Calculated effective hole mass, minimum optical phonon frequency and maximum zone-centre phonon frequency without LO shift of crystals of space group P31m

Listed here are 9 crystals of space group P31m together with their effective hole mass, minimum optical phonon frequency and maximum zone-centre phonon frequency without LO shift, each calculated with PBE in VASP.

```
crystal     hole mass (mₑ)  min. optical phonon at Γ (cm⁻¹)  max. phonon at Γ, no LO shift (cm⁻¹)
Cd6TeSe2S3            0.21                               37                                   248
Al5InSb6              0.16                               43                                   304
GaIn5P6               0.14                               56                                   331
AlGa2In3P6            0.22                               65                                   398
Si5PbC6               0.63                              156                                   865
Si5SnC6               0.65                              188                                   848
Sc5AlN6               0.38                              209                                   647
Si5GeC6               0.66                              222                                   826
AlB5N6                0.75                              384                                  1041
```

The effective hole mass ranges from 0.14 mₑ for GaIn5P6 to 0.75 mₑ for AlB5N6. In most cases, a crystal with a higher minimum optical phonon frequency also has a larger effective hole mass. GaIn5P6 and Cd6TeSe2S3 run against this tendency. GaIn5P6 has the higher minimum optical phonon frequency of the two (56 cm⁻¹ against 37 cm⁻¹), yet its effective hole mass is smaller (0.14 mₑ against 0.21 mₑ). The mean effective hole mass is 0.17 mₑ among the 3 crystals that contain indium and 0.55 mₑ among those that do not. In the series Si5GeC6 0.66 mₑ, Si5SnC6 0.65 mₑ, Si5PbC6 0.63 mₑ, only one element changes, moving down its group, and the effective hole mass falls at each step.